For 12 crystals of space group Cm that contain sulfur I give here the density, mean nearest-neighbour distance and effective hole mass. The values come from my own calculations with r2SCAN, run in VASP 6.6.1. I cannot tell from these calculations whether every one of these crystals can be made. Some are known only on paper.

| crystal | density (g/cm³) | mean nearest-neighbour distance (Å) | hole mass (mₑ) |
|---|---|---|---|
| Mg3CdS4 | 2.8 | 2.4575 | 0.97 |
| K2Na2H4Se3S | 2.4 | 1.9107 | 0.90 |
| Li4Nb4SO7 | 5.4 | 2.1010 | 0.73 |
| Mg3CdSe2S2 | 3.4 | 2.4893 | 0.63 |
| BeCd5SeS5 | 4.7 | 2.4130 | 0.47 |
| MgCd4HgS6 | 4.8 | 2.5153 | 0.45 |
| ZnCd5Se5S | 5.4 | 2.5519 | 0.28 |
| Ge5Te3SeS | 5.5 | 2.6498 | 0.26 |
| Zn7Te5SeS | 5.5 | 2.5190 | 0.25 |
| Cd7Te5SeS | 5.6 | 2.7202 | 0.22 |
| Pb7Te3Se3S | 7.9 | 3.0386 | 0.17 |
| Zn2Hg3Se2S3 | 6.7 | 2.4254 | 0.14 |

Of the crystals listed, Mg3CdS4 has the largest effective hole mass, 0.97 mₑ, and Zn2Hg3Se2S3 the smallest, 0.14 mₑ. I see a general tendency for the density to be lower in crystals whose effective hole mass is larger. The density of Li4Nb4SO7 is higher than that of BeCd5SeS5 (5.4 g/cm³ against 4.7 g/cm³), even though Li4Nb4SO7 has the larger effective hole mass (0.73 mₑ against 0.47 mₑ). Taking only the 9 crystals that contain selenium, I get a mean effective hole mass of 0.37 mₑ. For the rest the mean is 0.72 mₑ.